## Crystals with the cubic perovskite structure, formation energy, minimum direct gap and lattice parameter a from calculation

For 6 crystals with the cubic perovskite structure, the formation energy, minimum direct gap and lattice parameter a given below were calculated with TM using VASP.

```
crystal  formation energy (eV/atom)  minimum direct gap (eV)  a (Å)
ZrGeO3                       -2.115                     1.79  4.110
HfGeO3                       -2.231                     1.84  4.068
BaTiO3                       -3.282                     2.02  4.000
TiGeO3                       -2.089                     2.09  3.867
GeSiO3                       -1.874                     2.40  3.578
GeSnO3                       -1.150                     2.42  4.026
```

In most cases the minimum direct gap is smaller where the lattice parameter a is larger. The tendency does not hold for GeSnO3 and TiGeO3: the lattice parameter a of GeSnO3 is larger (4.026 Å against 3.867 Å), while its minimum direct gap is larger (2.42 eV against 2.09 eV). ZrGeO3 has the largest lattice parameter a in the table, at 4.110 Å, and GeSiO3 the smallest, at 3.578 Å.